This table collects calculated ionisation energy and mean nearest-neighbour distance for 17 films that contain silver, obtained with PBEsol as implemented in Quantum ESPRESSO.

```
crystal,crystal structure,film,ionisation energy (eV),mean nearest-neighbour distance (Å)
Ag2O(111),Pn-3m,8.1 Å,5.140,2.05
AgInTe2(11-20),R3m,4.6 Å,5.448,2.71
Hf2AgN3(11-20),R-3m,4.9 Å,4.043,2.06
AlAgO2(11-20),P6_3/mmc,5.8 Å,5.355,1.87
GaAgTe2(110),I-42d,6.7 Å,5.265,2.61
Li2Ag2BrCl3(11-20),R3m,7.6 Å,6.092,2.43
AgIO4(100),I-42m,13.0 Å,6.739,1.89
KY2AgO4(010),C2/m,5.1 Å,3.246,2.20
NaAgO(110),half-Heusler,3.9 Å,4.796,2.10
Cs2InAgF6(110),Fm-3m,6.4 Å,6.304,2.27
AgCl(10-10),wurtzite,14.5 Å,6.385,2.50
Al3Cu2AgO6(100),C2/m,19.4 Å,5.595,1.86
CuAgS(010),Pnma,4.0 Å,5.375,2.22
Li8Ag2O5(111),–,"13 Å, Ag at the surface",4.709,2.01
InAgCl2(001),–,"9 Å, Ag at the surface",5.991,2.63
AgReO4(001),I4_1/a,11.3 Å,7.091,1.86
CdAg2SiTe4(100),I-42m,9.4 Å,5.175,2.60
```

The ionisation energy ranges from 3.246 eV for KY2AgO4(010) to 7.091 eV for AgReO4(001). The mean nearest-neighbour distance and the ionisation energy show no clear relation in this table.